### Computed surface energy and electron affinity for a set of films with (110) faces

The following table gives the surface energy and electron affinity of 18 films with (110) faces, as calculated in GPAW with PBEsol.

| crystal | crystal structure | film | surface energy (J/m²) | electron affinity (eV) |
|---|---|---|---|---|
| AlN(110) | zinc blende | 13.9 Å | 2.536 | 3.10 |
| Zn2GeO4(110) | I-42d | 10.1 Å | 0.989 | 6.12 |
| In2Si2O7(110) | C2/m | 15.6 Å | 0.928 | 5.00 |
| MgSiP2(110) | I-42d | 8.1 Å | 0.878 | 4.34 |
| AlInP2(110) | I-42d | 8.0 Å | 0.835 | 4.17 |
| InP(110) | zinc blende | 12.5 Å | 0.697 | 4.13 |
| CaH2(110) | fluorite | 22.8 Å | 0.639 | 2.47 |
| ZnF2(110) | rutile | 6.7 Å | 0.419 | 5.07 |
| AlCuTe2(110) | I-42d | 6.4 Å | 0.370 | 4.99 |
| ZnSe2(110) | Pa-3 | 4.4 Å | 0.352 | 4.30 |
| ZnTe(110) | zinc blende | 19.3 Å | 0.345 | 3.60 |
| GaAgTe2(110) | I-42d | 4.5 Å | 0.326 | 3.67 |
| CsF(110) | rock salt | 6.3 Å | 0.296 | 0.95 |
| Cd2SeS(110) | P4/mmm | 5.5 Å | 0.282 | 4.66 |
| Pb4Se3S(110) | P4/mmm | 15.1 Å | 0.266 | 3.86 |
| RbCl(110) | CsCl type | 11.0 Å | 0.191 | 1.18 |
| LiAgCl2(110) | P4/mmm | 5.3 Å | 0.140 | 3.77 |
| TiS2(110) | I-42d | 5.7 Å | -0.079 | 5.43 |

No consistent pattern links the electron affinity to the surface energy here. At the upper end of the electron affinity values is Zn2GeO4(110), with 6.12 eV. At the lower end is CsF(110), with 0.95 eV.